## Minimum optical phonon frequency and formation energy of crystals that contain phosphorus, a worked exercise

The minimum optical phonon frequency and formation energy of 8 crystals that contain phosphorus appear in the table that follows. They come from calculations with PET-OMAD-S, carried out in UPET 0.3.1.

```json
[
  {"crystal": "Al3B3PN5 (Amm2)", "min. optical phonon at Γ (cm⁻¹)": -289.8, "formation energy (eV/atom)": -0.4325},
  {"crystal": "Au3PS4 (I-42m)", "min. optical phonon at Γ (cm⁻¹)": -33.0, "formation energy (eV/atom)": 0.0307},
  {"crystal": "In4SbAs2P (Pmm2)", "min. optical phonon at Γ (cm⁻¹)": 39.9, "formation energy (eV/atom)": -0.1543},
  {"crystal": "Ga4SbP3 (R3m)", "min. optical phonon at Γ (cm⁻¹)": 45.4, "formation energy (eV/atom)": -0.2835},
  {"crystal": "Al3In2Sb2P3 (Cm)", "min. optical phonon at Γ (cm⁻¹)": 55.2, "formation energy (eV/atom)": -0.2373},
  {"crystal": "ScAlP2 (P3m1)", "min. optical phonon at Γ (cm⁻¹)": 63.0, "formation energy (eV/atom)": -0.6968},
  {"crystal": "PtP2 (Pa-3)", "min. optical phonon at Γ (cm⁻¹)": 115.0, "formation energy (eV/atom)": -0.7801},
  {"crystal": "V6PN2 (P312)", "min. optical phonon at Γ (cm⁻¹)": 138.9, "formation energy (eV/atom)": -0.8129}
]
```

The formation energy and the minimum optical phonon frequency broadly move in opposite directions: the crystals with a higher formation energy are, for the most part, those with a lower minimum optical phonon frequency. Compare In4SbAs2P with Al3B3PN5: In4SbAs2P has the higher formation energy, -0.1543 eV/atom as against -0.4325 eV/atom, and yet its minimum optical phonon frequency (39.9 cm⁻¹) is higher than that of Al3B3PN5 (-289.8 cm⁻¹). Taking the 3 crystals that contain antimony on their own, we find a mean formation energy of -0.2250 eV/atom. For the remainder the mean is -0.5383 eV/atom. The formation energy is highest for Au3PS4 (0.0307 eV/atom) and lowest for V6PN2 (-0.8129 eV/atom).

In the table, a negative phonon frequency stands for an imaginary one. An imaginary frequency tells us that the structure is not stable in this form.